For 7 crystals of two elements I computed the effective electron mass, effective hole mass, density and volume per atom with LAK in VASP 6.6.1, and the results are collected in the table below.

```
crystal,electron mass (mₑ),hole mass (mₑ),density (g/cm³),volume per atom (Å³)
HfO2 (rutile),0.783,1.969,9.233,12.619
Ta2O5 (Pmmn),0.537,2.207,7.434,14.101
GeO2 (rutile),0.251,1.339,6.038,9.592
GaN (wurtzite),0.190,0.453,5.899,11.784
CdTe (zinc blende),0.090,0.213,5.318,37.474
GaP (zinc blende),0.324,0.249,3.981,20.999
KI (CsCl type),0.309,0.861,3.471,39.707
```

There is a general tendency for the density to be higher where the effective hole mass is larger, with some exceptions. One pair that goes against the trend is KI and CdTe. The effective hole mass is 0.861 mₑ for KI and 0.213 mₑ for CdTe, while the density is 3.471 g/cm³ and 5.318 g/cm³, so the density of KI is lower despite its larger effective hole mass. Splitting the table, the 3 crystals that contain oxygen come to a mean density of 7.568 g/cm³, and the others to 4.667 g/cm³. Of all the entries, HfO2 shows the highest density (9.233 g/cm³) and KI the lowest (3.471 g/cm³).